Calculated maximum gap near the Fermi level and maximum atomic spin moment for point defects in crystals that contain magnesium

Listed are 11 point defects in crystals that contain magnesium with their maximum gap near the Fermi level and maximum atomic spin moment, as calculated in VASP 6.6.1 with AM05. These calculations used structures relaxed previously with r2SCAN.

| crystal | crystal structure | defect | max. gap near the Fermi level (eV) | max. spin moment of an atom (μB) |
|---|---|---|---|---|
| Mg2Zn5O7 | R3m | Cu-doped, cell of 42 atoms | 0.37 | 0.546 |
| Mg3BN3 | P4/mmm | B interstitial, cell of 57 atoms | 0.61 | 0.063 |
| MgCd2Hg3S6 | Cm | Hg vacancy (site 1 of 2), cell of 35 atoms | 0.74 | 0.000 |
| MgSb2O6 | P4_2/mnm | N-doped, cell of 36 atoms | 0.76 | 0.571 |
| MgSe | wurtzite | Ge-doped, cell of 48 atoms | 0.96 | 0.564 |
| Mg2AlAgTe4 | I-42m | Sb-doped, cell of 40 atoms | 1.28 | 0.203 |
| MgZnO2 | Cm | Zn vacancy (site 1 of 4), cell of 31 atoms | 2.06 | 0.420 |
| MgCN2 | R-3m | Sb-doped, cell of 64 atoms | 2.45 | 0.310 |
| MgZnSiO4 | Imma | Zn vacancy, cell of 27 atoms | 3.09 | 0.198 |
| Mg2SiO4 | P-3m1 | In-doped, cell of 42 atoms | 4.20 | 0.155 |
| MgBe3O4 | I-42m | Ga-doped, cell of 64 atoms | 4.72 | 0.251 |

The maximum atomic spin moment and the maximum gap near the Fermi level did not follow each other in any clear way here. The largest maximum gap near the Fermi level was found for Ga-doped MgBe3O4, at 4.72 eV. The smallest maximum gap near the Fermi level was that of Cu-doped Mg2Zn5O7, at 0.37 eV.